## Elastic constant C12, Fermi velocity and density of states near the Fermi level across crystals of three elements

The table lists elastic constant C12, Fermi velocity and density of states near the Fermi level for 9 crystals of three elements, all computed with PBEsol in CP2K.

```
crystal  structure  C12 (GPa)  mean Fermi velocity (×10⁵ m/s)  DOS within 0.2 eV of the Fermi level (states/eV per atom)
TaCo2Ir     P4/mmm      251.9                           3.186                                                       0.78
HfPt2Sn    Heusler      180.7                           6.443                                                       0.53
ZnNi2Ge    Heusler      161.5                           6.210                                                       0.49
AlWN2         P3m1      152.7                           2.478                                                       0.66
LiPd2Si    Heusler      148.2                           7.443                                                       0.43
LiPd2Ge    Heusler      135.4                           6.915                                                       0.46
ZrCu2Ag    Heusler      128.6                           4.256                                                       0.69
LiPd2Sn    Heusler      115.4                           8.330                                                       0.42
LiPd2Pb    Heusler      104.4                           7.709                                                       0.45
```

TaCo2Ir tops the table in elastic constant C12 with 251.9 GPa, while LiPd2Pb sits at the bottom with 104.4 GPa. A higher Fermi velocity usually goes with a lower elastic constant C12. HfPt2Sn breaks the pattern relative to AlWN2, with a higher Fermi velocity (6.443 ×10⁵ m/s vs 2.478 ×10⁵ m/s) but a higher elastic constant C12 (180.7 GPa vs 152.7 GPa).